## Lattice parameter a and density for a set of crystals with the half-Heusler structure

Calculations with PBEsol+D3 in SIESTA supply the lattice parameter a and density of 9 crystals with the half-Heusler structure, and these values make up the table below. It should be kept in mind that the mean atomic mass follows from the formula alone and is not a computed result.

```
crystal,a (Å),density (g/cm³),mean atomic mass (u)
LiAlSi,5.89,2.01,21
LiMgAs,6.13,3.06,35
LiGaSi,5.83,3.51,35
LiZnP,5.63,3.82,34
LiInSi,6.19,4.20,50
LiZnAs,5.82,4.95,49
LiZnN,4.83,5.10,29
LiCdAs,6.19,5.44,65
LiHgAs,6.23,7.77,94
```

- Among these crystals, LiHgAs has the largest lattice parameter a and LiZnN the smallest.
- In most cases, the crystals whose lattice parameter a is larger are also those whose mean atomic mass is higher.
- Consider, as a counterexample, LiAlSi and LiZnP. The lattice parameter a is 5.89 Å for LiAlSi and 5.63 Å for LiZnP, whereas the mean atomic mass is 21 u and 34 u, so the mean atomic mass of LiAlSi is lower despite its larger lattice parameter a.
- As one element descends its group in the series LiAlSi 5.89 Å, LiGaSi 5.83 Å, LiInSi 6.19 Å, the lattice parameter a shows no consistent rise or fall.
- Averaged over the 3 crystals that contain zinc, the lattice parameter a is 5.43 Å. For the remaining crystals the mean is 6.08 Å.
- The crystals LiInSi and LiHgAs have nearly the same lattice parameter a (6.19 Å and 6.23 Å) but clearly different mean atomic masses (50 u and 94 u).